Calculations with r2SCAN in VASP 6.6.1 were carried out for 7 crystals of space group Cm that contain oxygen, and the resulting minimum direct gap and effective electron mass are collected in the table. The crystal structures had been relaxed beforehand with LDA, a different method from the one used here. The column with the mean atomic mass is derived from the formula, not from the calculated results.

| crystal | mean atomic mass (u) | minimum direct gap (eV) | electron mass (mₑ) |
|---|---|---|---|
| Sc2Cd3SiO8 | 42 | 1.70 | 0.338 |
| BaZr2PbO6 | 62 | 4.37 | 0.644 |
| Ga2Cd3SiO8 | 45 | 1.27 | 0.240 |
| In2Cd3GeO8 | 55 | 1.08 | 0.194 |
| In2Cd3SiO8 | 52 | 0.67 | 0.177 |
| Ge4SN4O | 39 | 3.30 | 0.294 |
| Al2Cd3SiO8 | 39 | 1.64 | 0.339 |

On the whole, effective electron mass increases along with minimum direct gap: where the minimum direct gap is larger, the effective electron mass is usually larger too. An exception is found for Ge4SN4O and Al2Cd3SiO8: Ge4SN4O has the larger minimum direct gap of the two (3.30 eV against 1.64 eV), yet its effective electron mass is smaller (0.294 mₑ against 0.339 mₑ). The series Al2Cd3SiO8 0.339 mₑ, Ga2Cd3SiO8 0.240 mₑ, In2Cd3SiO8 0.177 mₑ differs only in one element, taken from successive rows of the same group. The effective electron mass falls steadily along it. Of all entries, BaZr2PbO6 has the largest effective electron mass, at 0.644 mₑ, while In2Cd3SiO8 has the smallest effective electron mass, at 0.177 mₑ.